Calculations with MACE-MPA-0 in MACE give the density and volume per atom of the 8 crystals that contain lead collected in the table. The mean atomic mass needs no calculation of this kind, since it follows from the formula alone.

| crystal | structure | density (g/cm³) | mean atomic mass (u) | volume per atom (Å³) |
|---|---|---|---|---|
| HfRuPb2O6 | P4mm | 9.51 | 79.0 | 13.8 |
| SnPb2Se3 | Pmmm | 8.13 | 128.3 | 26.2 |
| Pb2SeS | P4/nmm | 7.58 | 131.4 | 28.8 |
| TaFePb2O6 | P4/mmm | 9.34 | 74.7 | 13.3 |
| CdPbTe2 | R-3m | 7.49 | 143.7 | 31.9 |
| PbIF | P4/nmm | 6.65 | 117.7 | 29.4 |
| ZrHf2Pb3O9 | Pm | 9.06 | 80.9 | 14.8 |
| PbSe2 | Pbcn | 6.44 | 121.7 | 31.4 |

There is a tendency for volume per atom and density to run in opposite directions: a larger volume per atom generally comes with a lower density. Compare HfRuPb2O6 with TaFePb2O6. The volume per atom of HfRuPb2O6 is 13.8 Å³, that of TaFePb2O6 13.3 Å³, and yet the density of HfRuPb2O6 (9.51 g/cm³) is higher than that of TaFePb2O6 (9.34 g/cm³).